This screening covered 6 crystals of space group P-6m2. Their degree of spin polarisation near the Fermi level, formation energy and maximum atomic spin moment were computed with rVV10 in the unnamed plane-wave code and are collected in the table. The mean atomic mass is not a calculated result. It follows directly from the chemical formula.

```
crystal    degree of spin polarisation (%)  mean atomic mass (u)  formation energy (eV/atom)  max. spin moment of an atom (μB)
VCrS4                                   35                 38.53                      -0.865                             0.681
ZrVTe2S2                                31                 76.91                      -0.688                             0.629
NbVS4                                   26                 45.35                      -1.062                             0.814
ReMoS4                                  25                 68.40                      -0.656                             0.377
ReSbBr                                  21                129.29                       0.483                             0.822
NbFeSe2S2                               17                 61.80                      -0.677                             1.631
```

On the whole, the higher the formation energy, the higher the mean atomic mass. The trend has exceptions. VCrS4 has a higher formation energy than NbVS4 (-0.865 eV/atom against -1.062 eV/atom), yet its mean atomic mass, 38.53 u, is lower than that of NbVS4, 45.35 u.